Results for crystals that contain tin: elastic constant C12 and Poisson's ratio

The table lists the elastic constant C12 and Poisson's ratio of 12 crystals that contain tin, calculated with PBE in VASP 6.6.1.

| crystal | structure | C12 (GPa) | Poisson's ratio |
|---|---|---|---|
| K2SnF6 | P-3m1 | 18 | 0.332 |
| Ge3Sn | P-4m2 | 19 | 0.228 |
| SnPb2SeS2 | P3m1 | 29 | 0.276 |
| MgSnN2 | P-4m2 | 35 | 0.287 |
| Sn4PbSe5 | I4/mmm | 48 | 0.255 |
| CaSnBi2O6 | R-3 | 59 | 0.243 |
| Sr3Zr2SnO9 | P4/mmm | 73 | 0.252 |
| LiLaSn2O6 | Fm-3m | 83 | 0.277 |
| SrHf2SnO6 | P4/mmm | 83 | 0.270 |
| CaSnO3 | R-3 | 110 | 0.302 |
| Sn3N4 | Fd-3m | 118 | 0.254 |
| CdMoSnO6 | P312 | 124 | 0.349 |

Values of the Poisson's ratio range from 0.228 for Ge3Sn to 0.349 for CdMoSnO6. No clear relation between the elastic constant C12 and the Poisson's ratio is found in this table.